# Calculated density of states near the Fermi level and maximum shift of a host atom of lithium interstitials

We calculated the density of states near the Fermi level and maximum shift of a host atom for 9 lithium interstitials with PBE in VASP, and the results are listed below.

```
crystal   crystal structure                             defect  DOS within 0.4 eV of the Fermi level (states/eV per atom)  max. shift of a host atom (Å)
Sc2CO                 P-6m2  Li interstitial, cell of 33 atoms                                                      0.111                          0.127
Sn                  diamond  Li interstitial, cell of 33 atoms                                                      0.137                          0.075
ScAs              rock salt  Li interstitial, cell of 33 atoms                                                      0.170                          0.201
Si2GeC                 P3m1  Li interstitial, cell of 33 atoms                                                      0.190                          0.192
LuScBiSb                R3m  Li interstitial, cell of 29 atoms                                                      0.210                          0.186
AgSbTe2                R-3m  Li interstitial, cell of 29 atoms                                                      0.247                          0.221
SiGeSn2                P3m1  Li interstitial, cell of 37 atoms                                                      0.291                          0.102
TaSiC2                  R3m  Li interstitial, cell of 29 atoms                                                      0.302                          0.634
Li                      bcc  Li interstitial, cell of 33 atoms                                                      0.470                          1.205
```

As a general tendency, the maximum shift of a host atom is larger where the density of states near the Fermi level is higher. Here is one case that does not fit: the density of states near the Fermi level is 0.291 states/eV per atom for the Li interstitial in SiGeSn2 and 0.170 states/eV per atom for the Li interstitial in ScAs, while the maximum shift of a host atom is 0.102 Å for the Li interstitial in SiGeSn2 and 0.201 Å for the Li interstitial in ScAs, so the Li interstitial in SiGeSn2 has the smaller maximum shift of a host atom of the two. The largest maximum shift of a host atom belongs to the Li interstitial in Li (1.205 Å), and the smallest to the Li interstitial in Sn (0.075 Å).